The table below lists the lattice parameter a and density of states near the Fermi level of 12 crystals of the Cu3Au type, calculated with PBEsol in VASP. The mean atomic mass is obtained from the composition and does not depend on the calculations.

```
crystal	a (Å)	mean atomic mass (u)	DOS within 0.2 eV of the Fermi level (states/eV per atom)
Li3Cu	3.89	21.1	0.368
ZnHg3	4.38	166.8	0.330
NbCu3	3.77	70.9	1.723
NaHg3	4.53	156.2	0.317
Ta3Ag	4.11	162.7	1.157
ScPt3	3.95	157.5	0.674
Zr3Cu	4.25	84.3	1.211
Zn3W	3.81	95.0	0.230
CaPb3	4.87	165.4	0.375
ZnGa3	4.06	68.6	0.331
MnCu3	3.64	61.4	0.741
AlAg3	4.02	87.6	0.290
```

There is a general tendency for the mean atomic mass to be higher in crystals with a larger lattice parameter a. The tendency does not hold for Zr3Cu and ScPt3: with 4.25 Å the lattice parameter a of Zr3Cu is larger than the 3.95 Å of ScPt3, while the mean atomic mass of Zr3Cu, 84.3 u, is lower than that of ScPt3, 157.5 u. Another exception is found for ZnGa3 and Zn3W. Although ZnGa3 has the larger lattice parameter a, at 4.06 Å against 3.81 Å, its mean atomic mass of 68.6 u is lower than the 95.0 u obtained for Zn3W. Of the crystals in the table, CaPb3 has the largest lattice parameter a at 4.87 Å, and MnCu3 the smallest at 3.64 Å. The mean lattice parameter a is 3.89 Å for the 4 crystals that contain copper and 4.22 Å for all other crystals in the table.